Computed density of states near the Fermi level, distance to the site's neighbours and change in volume per atom of selected point defects in crystals that contain silicon

This table contains 11 point defects in crystals that contain silicon together with their density of states near the Fermi level, distance to the site's neighbours and change in volume per atom, each calculated with r2SCAN as implemented in VASP.

| crystal | crystal structure | defect | DOS within 0.4 eV of the Fermi level (states/eV per atom) | mean distance to neighbours (Å) | change in volume (%) |
|---|---|---|---|---|---|
| Ti7Nb3Si6 | P-62m | Zr-doped, cell of 32 atoms | 0.723 | 3.060 | 1.0 |
| TiVSi2 | Cmmm | Y-doped, cell of 32 atoms | 0.653 | 3.033 | 6.8 |
| ZrTaSi2 | R-3m | Hf-doped, cell of 28 atoms | 0.477 | 2.663 | -0.2 |
| Hf2TiIrSi4 | Pm | 12.5% Zr | 0.433 | 2.666 | 0.3 |
| TiTaSi4 | Amm2 | 25% Ge | 0.403 | 2.625 | 3.2 |
| HfTi3Si8 | Amm2 | As-doped, cell of 36 atoms | 0.303 | 2.546 | 0.7 |
| WSi3C4 | P3m1 | 5.56% Al | 0.223 | 1.992 | 0.7 |
| W2Si3Ge | Cm | 16.7% Ga | 0.172 | 2.658 | 0.0 |
| Si7Ge | R3 | As-doped, cell of 32 atoms | 0.152 | 2.447 | -0.2 |
| Si3C | C2/m | As-doped, cell of 32 atoms | 0.136 | 2.042 | 4.4 |
| Si3GeSnC3 | Pm | 16.7% B | 0.064 | 2.007 | 1.7 |

In general, the density of states near the Fermi level is higher where the distance to the site's neighbours is larger. Although the distance to the site's neighbours of W2Si3Ge with 16.7% Ga (2.658 Å) is larger than that of As-doped HfTi3Si8 (2.546 Å), the density of states near the Fermi level of W2Si3Ge with 16.7% Ga (0.172 states/eV per atom) is lower than that of As-doped HfTi3Si8 (0.303 states/eV per atom).